This table covers 18 films with (001) faces. Listed are work function and density of states near the Fermi level, calculated at the LDA level with GPAW 26.7.0. Before the calculations, each structure was relaxed with r2SCAN.

\begin{tabular}{lrrrr}
\hline
crystal & crystal structure & film & work function (eV) & DOS within 0.2 eV of the Fermi level (states/eV per atom) \\
\hline
Ta2NbC3(001) & Cmcm & 6.7 Å & 3.932 & 0.37 \\
MgAl2Cu(001) & Cmcm & 3.5 Å & 4.201 & 0.79 \\
Sr(001) & bcc & 11.7 Å & 2.626 & 1.54 \\
Ti2MoSi6(001) & C222 & 19.4 Å & 3.933 & 0.52 \\
LuBi(001) & rock salt & 18.4 Å & 4.269 & 0.15 \\
YC2(001) & I4/mmm & 6.1 Å & 4.664 & 0.30 \\
In(001) & I4/mmm & 11.3 Å & 4.221 & 0.53 \\
CoNiB2(001) & P2\_1/m & 16.0 Å & 4.960 & 0.49 \\
Cd(001) & I4/mmm & 13.1 Å & 4.189 & 0.46 \\
Zr2Cu(001) & I4/mmm & 22.1 Å & 4.162 & 1.12 \\
PdSe2(001) & Pa-3 & 9.3 Å & 5.207 & 0.47 \\
TiRuO4(001) & P2\_1/c & 4.9 Å & 6.085 & 0.43 \\
TiIrSi2(001) & P2\_1/m & 18.1 Å & 5.062 & 0.54 \\
TaC(001) & rock salt & 6.7 Å & 3.927 & 0.34 \\
MgZn2(001) & C2/c & 9.7 Å & 3.997 & 0.28 \\
Hf2Ta3(001) & C2/m & 14.5 Å & 3.622 & 1.25 \\
Hf2NbC3(001) & I4/mmm & 20.4 Å & 3.903 & 0.23 \\
PtGe(001) & Pnma & 9.1 Å & 4.897 & 0.44 \\
\hline
\end{tabular}

Work function does not follow density of states near the Fermi level in any clear way across this table. The 4 crystals that contain carbon have a mean density of states near the Fermi level of 0.31 states/eV per atom. The others average 0.64 states/eV per atom.